# Volume per atom and effective electron mass across crystals that contain aluminium

LDA calculations in VASP gave the volume per atom and effective electron mass listed here for 10 crystals that contain aluminium.

| crystal | structure | volume per atom (Å³) | electron mass (mₑ) |
|---|---|---|---|
| YScAl2N4 | Pmmm | 10.688 | 0.196 |
| Al2In2As3P | R3m | 24.255 | 0.062 |
| YSc2AlGaIn3N8 | Cm | 11.286 | 0.402 |
| Al5Sb2As2P | R3m | 24.401 | 0.347 |
| AlGa2N3 | Immm | 8.839 | 0.293 |
| Y2Sc4AlInN8 | Fmmm | 11.558 | 0.243 |
| AlB5N6 | Cm | 6.470 | 0.568 |
| ZnAlGaO4 | R3m | 10.063 | 0.286 |
| Y3Al2In3N8 | Cm | 11.929 | 0.448 |
| Lu6AlGaO12 | R-3 | 12.187 | 0.465 |

The effective electron mass says little about the volume per atom in this set of crystals.